## Longitudinal speed of sound and elastic constant C44: results for crystals of space group R-3c

This table holds longitudinal speed of sound and elastic constant C44 for 15 crystals of space group R-3c. The calculations used PBEsol as implemented in the unnamed code. The mean atomic mass is not a calculated result. It follows from the formula.

| crystal | longitudinal speed of sound (km/s) | C44 (GPa) | mean atomic mass (u) |
|---|---|---|---|
| Al2O3 | 10.623 | 141 | 20 |
| Ti2O3 | 8.676 | 97 | 29 |
| Al2S3 | 7.803 | 52 | 30 |
| NbAl5 | 7.618 | 99 | 38 |
| ScGaO3 | 7.296 | 67 | 33 |
| Zr3O2 | 6.852 | 119 | 61 |
| AlInO3 | 6.808 | 92 | 38 |
| Zr3C2 | 6.714 | 97 | 60 |
| ScInO3 | 6.391 | 64 | 42 |
| TaCuO3 | 5.910 | 67 | 58 |
| Zr3N | 5.886 | 75 | 72 |
| LiBiO3 | 5.253 | 80 | 53 |
| NaBiO3 | 4.865 | 42 | 56 |
| In2S3 | 4.805 | 20 | 65 |
| Cs6Br3ClO | 2.304 | 8 | 99 |

A higher longitudinal speed of sound tends to go with a higher elastic constant C44. Compare Al2S3 and Zr3C2. Al2S3 has a higher longitudinal speed of sound (7.803 km/s, against 6.714 km/s for Zr3C2), but a lower elastic constant C44 (52 GPa, against 97 GPa). ScInO3 and LiBiO3 break the trend too. The longitudinal speed of sound is 6.391 km/s for ScInO3 and 5.253 km/s for LiBiO3, so it is higher for ScInO3. The elastic constant C44 is 64 GPa for ScInO3 and 80 GPa for LiBiO3, so ScInO3's elastic constant C44 is lower. Of all crystals here, Al2O3 has the highest elastic constant C44 (141 GPa) and Cs6Br3ClO the lowest elastic constant C44 (8 GPa).